### Computed Debye temperature, lattice parameter a, elastic constant C11 and maximum zone-centre phonon frequency without LO shift across crystals with the cubic perovskite structure

We report here the Debye temperature, lattice parameter a, elastic constant C11 and maximum zone-centre phonon frequency without LO shift of 13 crystals with the cubic perovskite structure. Each value comes from a PET-OMAD-S calculation run in UPET 0.3.1.

```
crystal  elastic Debye temperature (K)  a (Å)  C11 (GPa)  max. phonon at Γ, no LO shift (cm⁻¹)
SrTiO3                          675.39   3.89     328.16                                   520
NaZnF3                          410.48   3.99     145.68                                   470
BaWO3                           414.27   4.03     352.20                                   574
SrSnO3                          530.82   4.06     302.17                                   690
SnPbO3                          412.90   4.07     282.85                                   666
SrZrO3                          559.00   4.13     327.85                                   556
BaZrO3                          519.00   4.18     304.05                                   484
BaPbO3                          358.47   4.30     218.97                                   556
CsCdF3                          272.82   4.46     109.56                                   376
CsCaH3                          327.46   4.54      54.03                                  1055
RbCdCl3                         224.57   5.17      66.34                                   248
KHgBr3                          134.86   5.50      43.10                                   158
RbPbI3                          108.65   6.24      42.79                                    79
```

The highest elastic constant C11 in the table belongs to BaWO3, at 352.20 GPa, and the lowest to RbPbI3, at 42.79 GPa. The elastic constant C11 and the Debye temperature tend to rise together: a higher elastic constant C11 usually comes with a higher Debye temperature.

An exception is found in BaWO3 and SrSnO3. The elastic constant C11 is 352.20 GPa for BaWO3 and 302.17 GPa for SrSnO3, so BaWO3 has the higher elastic constant C11, while its Debye temperature, 414.27 K, is lower than that of SrSnO3, 530.82 K. The mean elastic constant C11 is 76.92 GPa for the crystals outside the group of 7 that contain oxygen, and 302.32 GPa within that group.